**Calculated values of electron affinity, ionisation energy and band gap for films with (001) faces that contain silicon**

We report the electron affinity, ionisation energy and band gap of 13 films with (001) faces that contain silicon. Each value was calculated with HSE06@PBE, as implemented in GPAW. Prior to these calculations, the structures were relaxed with PBE.

```
crystal,crystal structure,film,electron affinity (eV),ionisation energy (eV),band gap (eV)
ZrSiO4(001),I4_1/a,5.3 Å,2.53,8.6,6.119
SiGeO4(001),P2_1/c,9.4 Å,4.06,8.5,4.442
MgSiO3(001),C2/m,11.1 Å,3.12,7.4,4.321
SiO2(001),rutile,6.7 Å,4.06,8.4,4.289
Si3GeO8(001),Immm,9.2 Å,4.91,8.9,3.959
Si2SnO6(001),C2/c,10.2 Å,5.62,8.7,3.041
Si3Ge(001),C2/m,"6.7 Å, H-capped",3.19,5.6,2.449
Mg3Si3Se2O7(001),–,"7 Å, Se at the surface",3.51,5.5,2.008
Si(001),diamond,"15.0 Å, H-capped",3.63,5.3,1.626
PtSiS(001),P2_13,5.8 Å,4.57,6.1,1.494
SiGe4(001),C2/m,"16.5 Å, H-capped",3.49,4.9,1.411
SiGe(001),Pmma,"22.4 Å, H-capped",3.56,4.8,1.284
SiGe2(001),Cmcm,"13.1 Å, H-capped",3.70,4.6,0.907
```

The band gap is largest for ZrSiO4(001) (6.119 eV) and smallest for SiGe2(001) (0.907 eV). Crystals with a larger band gap tend to have a higher ionisation energy as well.

SiGeO4(001) departs from this trend. Its band gap is larger than that of Si3GeO8(001) (4.442 eV against 3.959 eV), yet its ionisation energy is lower (8.5 eV against 8.9 eV). MgSiO3(001) and Si2SnO6(001) likewise do not follow the tendency. The band gap is larger for MgSiO3(001) (4.321 eV) than for Si2SnO6(001) (3.041 eV), whereas the ionisation energy is lower for MgSiO3(001) (7.4 eV) than for Si2SnO6(001) (8.7 eV). Crystals that contain oxygen, 7 in number, have a mean band gap of 4.026 eV, whereas the others have one of 1.528 eV.